## Basal-plane product of resistivity and mean free path, phonon-limited resistivity at 300 K and density of states near the Fermi level of crystals that contain germanium

The basal-plane product of resistivity and mean free path, phonon-limited resistivity at 300 K and density of states near the Fermi level of 12 crystals that contain germanium fill the table below. None of these numbers is measured. The unnamed code computes them all with PBEsol.

| crystal | structure | basal-plane product of resistivity and mean free path (×10⁻¹⁶ Ω m²) | resistivity from phonons at 300 K (μΩ cm) | DOS within 0.2 eV of the Fermi level (states/eV per atom) |
|---|---|---|---|---|
| NiPdGe | P4/nmm | 25.88 | 11.91 | 0.163 |
| Sc2GeSe | R-3m | 29.34 | 23.15 | 0.247 |
| TaSiGe | P4/nmm | 12.31 | 10.38 | 0.272 |
| NbWGe4 | P4/mmm | 15.13 | 18.70 | 0.305 |
| CaCu2Ge2 | I4/mmm | 14.43 | 9.86 | 0.306 |
| SrCu2Ge2 | I4/mmm | 14.56 | 10.87 | 0.315 |
| BaIn2AuGe | I4mm | 16.78 | 23.63 | 0.338 |
| SrIrGe3 | I4mm | 24.05 | 25.25 | 0.340 |
| TiWGe4 | P4/mmm | 12.71 | 17.46 | 0.350 |
| SrPd2Ge2 | I4/mmm | 10.41 | 30.26 | 0.549 |
| CaNi2Ge2 | I4/mmm | 8.82 | 17.53 | 0.618 |
| SrNi2Ge2 | I4/mmm | 9.13 | 29.16 | 0.638 |

No crystal here has a basal-plane product of resistivity and mean free path above that of Sc2GeSe, 29.34 ×10⁻¹⁶ Ω m², and none falls below that of CaNi2Ge2, 8.82 ×10⁻¹⁶ Ω m². Crystals with a larger basal-plane product of resistivity and mean free path mostly have a lower density of states near the Fermi level. Compare SrIrGe3 with TaSiGe. The basal-plane product of resistivity and mean free path is larger for SrIrGe3, 24.05 ×10⁻¹⁶ Ω m² against 12.31 ×10⁻¹⁶ Ω m², and still the density of states near the Fermi level of SrIrGe3 is higher: 0.340 states/eV per atom against 0.272 states/eV per atom.